## Crystals of four elements: effective hole mass and Poisson's ratio

The effective hole mass and Poisson's ratio of 15 crystals of four elements were calculated with PBEsol, using the unnamed plane-wave code, and are collected in the table.

| crystal | structure | hole mass (mₑ) | Poisson's ratio |
|---|---|---|---|
| MgHfTiO5 | Amm2 | 2.971 | 0.316 |
| Mg2SiGeO6 | R3 | 2.185 | 0.253 |
| Ti2SiGeO8 | I-4m2 | 2.015 | 0.325 |
| Hf2SiGeO8 | Cmmm | 1.731 | 0.279 |
| Ti2SiGeO8 | Immm | 1.704 | 0.266 |
| SrCaMg2O8 | P-1 | 1.351 | 0.343 |
| BaSrHf2O6 | Amm2 | 0.858 | 0.246 |
| Cs3LaLu2S6 | C2/m | 0.633 | 0.257 |
| Mg2Cd2SeS3 | Cm | 0.579 | 0.367 |
| ScTaPb2O6 | Amm2 | 0.556 | 0.307 |
| Mg2Si2AsP3 | C2 | 0.308 | 0.314 |
| Al2Ga2InP5 | Imm2 | 0.281 | 0.269 |
| Mg2ZnHgTe4 | I-42m | 0.227 | 0.342 |
| AlGaSbP | I-4m2 | 0.140 | 0.262 |
| Al2Ga2InAs5 | Imm2 | 0.127 | 0.265 |

At 0.367, the Poisson's ratio of Mg2Cd2SeS3 is the highest in the table. That of BaSrHf2O6, 0.246, is the lowest. Across this table, the effective hole mass gives no clear guide to the Poisson's ratio. Averaged over the 6 crystals that contain magnesium, the Poisson's ratio is 0.323, against 0.275 for the rest.